A table of formation energies for crystals that contain silver

The table lists the formation energies of 16 crystals that contain silver, calculated with PBEsol in SIESTA 5.4.2. The mean atomic mass in the table is not a calculated result but follows directly from the formula.

| crystal | mean atomic mass (u) | formation energy (eV/atom) |
|---|---|---|
| AlNi2Ag (Heusler) | 63.06 | −0.198 |
| Al2CuAg (R3m) | 56.34 | −0.023 |
| CuAgAs2S2 (Pmc2_1) | 64.23 | −0.083 |
| AlAgO2 (P6_3/mmc) | 41.71 | −2.032 |
| AlAgPtRu (P-43m) | 107.75 | −0.170 |
| Ag3Pt (I4/mmm) | 129.67 | 0.034 |
| InAgAu (half-Heusler) | 139.89 | 0.011 |
| GaInAg2S4 (I-42m) | 66.07 | −0.486 |
| LaNb2AgO7 (I-4m2) | 49.51 | −2.651 |
| CuAg11Sn4 (Amm2) | 107.81 | −0.026 |
| AlGaAg2O4 (R-3m) | 47.06 | −1.681 |
| LaAg3Si2 (P6/mmm) | 86.45 | −0.180 |
| AgAuSn2 (P3m1) | 135.56 | −0.063 |
| AgTe3 (Im-3m) | 122.67 | 0.015 |
| Li2Ag4O3 (P-3m1) | 54.82 | −0.515 |
| Ag2WO4 (spinel) | 66.23 | −1.344 |

Ag3Pt has the highest formation energy in the table, 0.034 eV/atom, and LaNb2AgO7 has the lowest, −2.651 eV/atom. Crystals with a higher mean atomic mass mostly have a higher formation energy as well.

The tendency does not hold for LaAg3Si2 and Al2CuAg. Although the mean atomic mass of LaAg3Si2 is higher (86.45 u against 56.34 u), its formation energy is lower (−0.180 eV/atom against −0.023 eV/atom). Another exception is found for Ag2WO4. With 66.23 u, its mean atomic mass is higher than the 63.06 u of AlNi2Ag, but its formation energy (−1.344 eV/atom) is lower than that of AlNi2Ag (−0.198 eV/atom).